Here you find 14 crystals of space group Immm with their mean nearest-neighbour distance, transverse speed of sound and density, each calculated with PBEsol in the unnamed code.

| crystal | mean nearest-neighbour distance (Å) | transverse speed of sound (km/s) | density (g/cm³) |
|---|---|---|---|
| YSc4N5 | 2.23 | 5.7 | 4.768 |
| Ti2CrN3 | 2.05 | 5.5 | 5.838 |
| Mg2VO3 | 2.08 | 5.2 | 4.369 |
| Sc4InN5 | 2.22 | 5.2 | 5.297 |
| Mg2NiO3 | 2.08 | 4.9 | 4.704 |
| Li2MnO2 | 1.93 | 4.0 | 3.490 |
| HfVSn2O8 | 1.99 | 3.6 | 7.052 |
| MnFeNi5Pd | 2.52 | 3.4 | 9.335 |
| VPd2 | 2.66 | 3.0 | 10.543 |
| Y2TaP3O | 2.39 | 2.9 | 5.751 |
| Sc2TeS2 | 2.61 | 2.9 | 3.875 |
| Ba2SrS3 | 3.07 | 2.6 | 4.224 |
| VCu2 | 2.44 | 2.4 | 8.347 |
| Li4AgBr2Cl3 | 2.60 | 2.2 | 3.569 |

The transverse speed of sound ranges from 2.2 km/s for Li4AgBr2Cl3 up to 5.7 km/s for YSc4N5. Sort the table by transverse speed of sound, and the mean nearest-neighbour distance mostly decreases along it. Compare YSc4N5 and Li2MnO2: the transverse speed of sound is 5.7 km/s for YSc4N5 and 4.0 km/s for Li2MnO2, while the mean nearest-neighbour distance is 2.23 Å and 1.93 Å. So YSc4N5 has the higher transverse speed of sound but a larger mean nearest-neighbour distance. If you average the transverse speed of sound over the 3 crystals that contain nitrogen, you get 5.5 km/s. For the remaining crystals you get 3.4 km/s. Whether all of these crystals can be made is a question these calculations do not answer. Some exist only on paper.